**A comparison of surface energy, band gap, density of states near the Fermi level and mean nearest-neighbour distance across films that contain calcium**

The surface energy, band gap, density of states near the Fermi level and mean nearest-neighbour distance shown below were computed for 10 films that contain calcium using PBE in VASP 6.6.1.

```
crystal	crystal structure	film	surface energy (J/m²)	band gap (eV)	DOS within 0.2 eV of the Fermi level (states/eV per atom)	mean nearest-neighbour distance (Å)
CaZn2Si2(100)	Imm2	6.1 Å	0.8	0.000	0.38	2.6106
CaMg(11-20)	R-3m	3.7 Å	0.5	0.000	1.16	3.3693
Ca2ZnSn(010)	Amm2	6.5 Å	0.7	0.000	0.50	2.9515
CaAg(100)	Cmcm	8.2 Å	0.7	0.000	0.63	2.9869
Ca2LiMg(110)	Heusler	8.4 Å	0.5	0.000	0.99	3.3351
CaAl2Si2(11-20)	P-3m1	6.2 Å	0.9	0.000	0.26	2.5917
CaLa5(010)	C2/m	5.6 Å	0.8	0.000	2.17	3.5808
Ca2N(11-20)	R-3m	9.0 Å	0.8	0.000	0.34	2.2877
CaMnSi(100)	P4/nmm	9.8 Å	1.2	0.000	0.78	2.5508
CaCo2As2(100)	I4/mmm	6.0 Å	1.1	0.000	0.82	2.4123
```

The mean surface energy is 1.0 J/m² among the 3 crystals that contain silicon and 0.7 J/m² among the remaining ones. A higher surface energy generally goes along with a smaller mean nearest-neighbour distance in this set. An example of an exception is provided by CaLa5(010) and Ca2ZnSn(010). The surface energy is higher for CaLa5(010) (0.8 J/m²) than for Ca2ZnSn(010) (0.7 J/m²), but the mean nearest-neighbour distance is larger for CaLa5(010), at 3.5808 Å against 2.9515 Å. CaAl2Si2(11-20) and Ca2N(11-20) form one more exception. The surface energy is higher for CaAl2Si2(11-20) (0.9 J/m²) than for Ca2N(11-20) (0.8 J/m²), whereas the mean nearest-neighbour distance of CaAl2Si2(11-20) is larger, with 2.5917 Å against 2.2877 Å for Ca2N(11-20).